This table covers 9 crystals of space group Pm. It gives their formation energy, density and volume per atom, calculated with RPBE. The program was SIESTA 5.4.2. Unlike the other columns, the mean atomic mass follows from the formula.

| crystal | mean atomic mass (u) | formation energy (eV/atom) | density (g/cm³) | volume per atom (Å³) |
|---|---|---|---|---|
| NiPdPt2Si4 | 83 | -0.530 | 9.341 | 14.8 |
| AlGa6InP8 | 50 | -0.419 | 3.739 | 22.4 |
| Cu9Ag3Sn4 | 86 | 0.061 | 8.571 | 16.6 |
| ZrHfSiGe | 93 | -0.747 | 8.291 | 18.5 |
| VCo2Ni2Si3 | 46 | -0.351 | 6.405 | 12.0 |
| ZrVSiGe | 61 | -0.435 | 6.016 | 16.8 |
| Co2Pt2Si3Ge | 83 | -0.494 | 9.746 | 14.2 |
| Pt4Si3Ge | 117 | -0.570 | 12.053 | 16.1 |
| Mg3In3SiGe | 65 | 0.041 | 4.370 | 24.6 |

Mg3In3SiGe has the largest volume per atom in the table, 24.6 Å³. VCo2Ni2Si3 has the smallest volume per atom, 12.0 Å³. The volume per atom and the density tend to move in opposite directions. A larger volume per atom usually comes with a lower density. Compare Pt4Si3Ge and VCo2Ni2Si3. The volume per atom of Pt4Si3Ge is larger: 16.1 Å³ against 12.0 Å³. But its density is higher: 12.053 g/cm³ against 6.405 g/cm³. Why is Pt4Si3Ge denser than VCo2Ni2Si3 despite its larger volume per atom? The mean atomic mass of Pt4Si3Ge is 117 u. For VCo2Ni2Si3 it is 46 u. Density equals mean atomic mass divided by volume per atom, and the mass difference outweighs the volume difference.